Listed below are 10 crystals of space group P2_1/c with their mean nearest-neighbour distance and band gap. These are calculated values, obtained with PBE in VASP.

```
crystal   mean nearest-neighbour distance (Å)  band gap (eV)
TaNbO4                                 2.0385            0.0
Mg3As2O8                               1.7853            3.7
HgP2                                   2.3208            0.0
Ag2Se                                  2.6864            0.0
NbRuO4                                 2.0328            0.0
Al9Co2                                 2.4376            0.0
RuAs4                                  2.4550            0.0
CoAgP4                                 2.2449            0.0
ScTaO4                                 1.9683            3.7
Ca2ScVO6                               1.9979            0.0
```

The band gap and the mean nearest-neighbour distance tend to move in opposite directions: crystals with a larger band gap mostly show a smaller mean nearest-neighbour distance.